### Minimum direct gaps for a set of crystals that contain silicon

The entries in the table are the minimum direct gaps of 11 crystals that contain silicon, computed with PW91 in SIESTA 5.4.2. The crystal structures used here had been relaxed beforehand with PBE. Unlike the other columns, the mean atomic mass needs no calculation. It is fixed by the formula alone.

| crystal | structure | minimum direct gap (eV) | mean atomic mass (u) |
|---|---|---|---|
| Ba6SiGeI4 | Fdd2 | 0.62 | 119 |
| SiGe2 | Pmn2_1 | 0.67 | 58 |
| Si3Ge | Pm | 0.67 | 39 |
| Si4Ge | R3m | 1.22 | 37 |
| HfTi2SiO8 | C2/m | 1.78 | 36 |
| HfPtSi | half-Heusler | 2.12 | 134 |
| Mg2SiSnN4 | I-4 | 2.47 | 31 |
| SnSiO4 | F-43m | 2.66 | 35 |
| Si2SnO6 | C222 | 3.16 | 30 |
| TiSiO4 | F-43m | 4.19 | 23 |
| ZrSiO4 | F-43m | 5.17 | 31 |

The minimum direct gap ranges from 0.62 eV for Ba6SiGeI4 to 5.17 eV for ZrSiO4. As a rule, though not always, a crystal with a higher mean atomic mass has a smaller minimum direct gap.

HfPtSi and Si3Ge go against this trend. HfPtSi has the higher mean atomic mass of the two (134 u against 39 u), yet its minimum direct gap, 2.12 eV, is larger than that of Si3Ge, 0.67 eV. The mean minimum direct gap is 0.80 eV for the 4 crystals that contain germanium and 3.08 eV for all other crystals in the table.